Below are density, mean nearest-neighbour distance, Debye temperature and Young's modulus for 14 crystals of space group Cm. All numbers come from PET-MAD-S 1.6 calculations run in UPET 0.3.1.

| crystal | density (g/cm³) | mean nearest-neighbour distance (Å) | elastic Debye temperature (K) | Young's modulus (GPa) |
|---|---|---|---|---|
| TaNb5AsP5 | 7.5 | 2.5439 | 469 | 242.10 |
| Mg6SbAs3 | 3.6 | 2.6721 | 298 | 59.96 |
| Zr3HfSi4C8 | 5.4 | 1.9564 | 445 | 140.73 |
| TaNb4N5 | 9.5 | 2.2231 | 686 | 486.36 |
| Ge5Te4S | 5.6 | 2.7159 | 215 | 51.89 |
| Zn2AlAgSeS3 | 4.3 | 2.3316 | 287 | 65.26 |
| Ga2In2SbAsP2 | 5.1 | 2.4695 | 285 | 82.94 |
| GaIn3Sb2As2 | 5.6 | 2.6008 | 224 | 63.30 |
| InCd2SbS4Br2 | 4.6 | 2.5904 | 176 | 30.46 |
| YGaN2 | 5.5 | 2.0121 | 414 | 131.89 |
| Al5GaSbAs3P2 | 3.7 | 2.4321 | 380 | 98.93 |
| Al5Ga3As4P4 | 3.6 | 2.3655 | 403 | 105.54 |
| TaNb2W3C5 | 13.0 | 2.1664 | 481 | 353.53 |
| Ta2Nb2N5 | 10.1 | 2.1037 | 533 | 337.08 |

In general, Debye temperature and Young's modulus go up together here, with a few departures. Mg6SbAs3 and Ga2In2SbAsP2 go against this: Mg6SbAs3 has the higher Debye temperature (298 K against 285 K), yet its Young's modulus is lower, 59.96 GPa against 82.94 GPa. Of all entries, TaNb4N5 has the highest Debye temperature (686 K) and InCd2SbS4Br2 the lowest (176 K). Calculations of this kind do not show whether all of these crystals can be made. Some exist only on paper.